**Crystals that contain niobium: density of states near the Fermi level and Fermi velocity**

We calculated density of states near the Fermi level and Fermi velocity for 15 crystals that contain niobium with rSCAN, running Quantum ESPRESSO 7.5. The values follow. Before these calculations, all structures had been relaxed with r2SCAN. Mean atomic mass needs no calculation and is derived from the formula.

| crystal | structure | mean atomic mass (u) | DOS within 0.2 eV of the Fermi level (states/eV per atom) | mean Fermi velocity (×10⁵ m/s) |
|---|---|---|---|---|
| NbS | zinc blende | 62.48 | 1.208 | 4.01 |
| NbS | rock salt | 62.48 | 0.908 | 7.18 |
| NbAlNiRu | P4mm | 69.91 | 0.823 | 3.41 |
| NbAg | CsCl type | 100.39 | 0.736 | 3.54 |
| NbPtIrW | Pmm2 | 166.01 | 0.662 | 4.56 |
| NbS | WC type | 62.48 | 0.610 | 5.80 |
| NbAg | Pmma | 100.39 | 0.606 | 5.04 |
| TiNbN2 | Pmm2 | 42.20 | 0.592 | 2.86 |
| NbS | I4_1md | 62.48 | 0.545 | 4.72 |
| NbWMo | P3m1 | 124.23 | 0.470 | 8.03 |
| NbH | I4/mmm | 46.96 | 0.418 | 5.57 |
| NbMoN2 | P-3m1 | 54.22 | 0.394 | 6.13 |
| TiNbCN | P4/mmm | 41.70 | 0.367 | 7.49 |
| ZrNbCN | P4/mmm | 52.54 | 0.361 | 7.86 |
| HfNbCN | P4/mmm | 74.35 | 0.344 | 8.19 |

The Fermi velocity is highest for HfNbCN and lowest for TiNbN2. As a rule, though not in every case, the crystals with a higher Fermi velocity have a lower density of states near the Fermi level.

An exception is NbS (rock salt). Its Fermi velocity, 7.18 ×10⁵ m/s, is higher than that of TiNbN2, 2.86 ×10⁵ m/s, but its density of states near the Fermi level, 0.908 states/eV per atom, is higher than the 0.592 states/eV per atom of TiNbN2. For the 3 crystals that contain carbon, the Fermi velocity averages 7.85 ×10⁵ m/s. The remaining crystals average 5.07 ×10⁵ m/s. In the series TiNbCN 7.49 ×10⁵ m/s, ZrNbCN 7.86 ×10⁵ m/s, HfNbCN 8.19 ×10⁵ m/s, one element moves down its group and the Fermi velocity rises each time.

These calculations do not show whether all of these crystals can be made, and some exist only on paper.